# Minimum direct gap, electron affinity, ionisation energy and surface energy of films with (110) faces that contain tellurium

Calculations with PBEsol in Quantum ESPRESSO 7.5 give the minimum direct gap, electron affinity, ionisation energy and surface energy of 9 films with (110) faces that contain tellurium, collected in the table below.

| crystal | crystal structure | film | minimum direct gap (eV) | electron affinity (eV) | ionisation energy (eV) | surface energy (J/m²) |
|---|---|---|---|---|---|---|
| ZnCdTe2(110) | I-42d | 4.5 Å | 2.150 | 3.245 | 5.395 | 0.26 |
| BeTe(110) | zinc blende | 5.9 Å | 1.725 | 4.397 | 5.434 | 0.55 |
| BaTe(110) | rock salt | 14.7 Å | 1.361 | 2.713 | 3.981 | 0.56 |
| AlCuTe2(110) | I-42d | 8.5 Å | 1.167 | 4.199 | 5.027 | 0.41 |
| Pb5TeSe4(110) | C2/m | 8.2 Å | 0.942 | 3.759 | 4.701 | 0.44 |
| PbTe(110) | rock salt | 9.1 Å | 0.917 | 3.933 | 4.748 | 0.32 |
| HgCdTe2(110) | Pmc2_1 | 11.9 Å | 0.745 | 4.316 | 5.061 | 0.18 |
| InTe(110) | C2/m | 12.4 Å | 0.614 | 4.961 | 5.157 | 0.25 |
| HgTe(110) | zinc blende | 13.8 Å | 0.268 | 4.562 | 4.826 | 0.19 |

By and large, the higher the surface energy, the larger the minimum direct gap. The tendency has exceptions, among them Pb5TeSe4(110) and ZnCdTe2(110). Although the surface energy of Pb5TeSe4(110) is higher, at 0.44 J/m² against 0.26 J/m², its minimum direct gap is smaller: 0.942 eV against 2.150 eV. BaTe(110) tops the list for surface energy with 0.56 J/m², while HgCdTe2(110) comes last with 0.18 J/m².